# Table of minimum direct gaps for crystals of two elements

Listed below are 14 crystals of two elements with their minimum direct gaps, calculated in ABINIT 10.8.3 at the G0W0@PBE level. Structural relaxation was done in advance, with PBE. The mean atomic mass is taken from the formula, not calculated.

```
crystal    structure  mean atomic mass (u)  minimum direct gap (eV)
TiO2        P4_2/nmc                  26.6                     3.91
KCl         P6_3/mmc                  37.3                     7.81
HgS           P3_221                 116.3                     3.03
SrS        rock salt                  59.8                     4.66
AlAs     zinc blende                  51.0                     2.47
Ga2O3          P-3m1                  37.5                     3.92
SiGe     zinc blende                  50.4                     1.90
CuBr     zinc blende                  71.7                     0.96
BSb      zinc blende                  66.3                     3.02
TlCl     zinc blende                 119.9                     5.31
Ti2O3           R-3m                  28.7                     2.43
TiO2        P4_2/mnm                  26.6                     3.11
Na2S        P6_3/mmc                  26.0                     3.11
NaI        rock salt                  74.9                     5.55
```

No consistent trend connects the minimum direct gap with the mean atomic mass here.